Data set: band gap, mean nearest-neighbour distance and density of crystals of space group C2/m that contain oxygen

For 6 crystals of space group C2/m that contain oxygen, we report the band gap, mean nearest-neighbour distance and density as obtained from calculations with PBE, run in GPAW.

| crystal | band gap (eV) | mean nearest-neighbour distance (Å) | density (g/cm³) |
|---|---|---|---|
| Ba2TaBiO6 | 2.5 | 2.1908 | 7.8 |
| Sr2ZrPbO6 | 2.1 | 2.1885 | 6.5 |
| Sr2ZrSnO6 | 3.8 | 2.1735 | 5.8 |
| Sr2ZrGeO6 | 3.9 | 2.0817 | 5.7 |
| In2Ge2O7 | 1.8 | 1.8475 | 5.4 |
| Sr2NiTeO6 | 0.9 | 2.0394 | 5.0 |

The mean nearest-neighbour distance ranges from 1.8475 Å for In2Ge2O7 up to 2.1908 Å for Ba2TaBiO6. In general, the mean nearest-neighbour distance follows the density: where the density is higher, the mean nearest-neighbour distance is usually larger too. Set against Sr2NiTeO6, In2Ge2O7 breaks the pattern: with 5.4 g/cm³ its density is higher than the 5.0 g/cm³ of Sr2NiTeO6, but with 1.8475 Å its mean nearest-neighbour distance is smaller than the 2.0394 Å of Sr2NiTeO6.

With PBE, calculated volumes are usually a little larger than the measured values, so the densities come out slightly low. Whether every crystal in this set can be made is not something these calculations reveal, and some of the structures exist only on paper.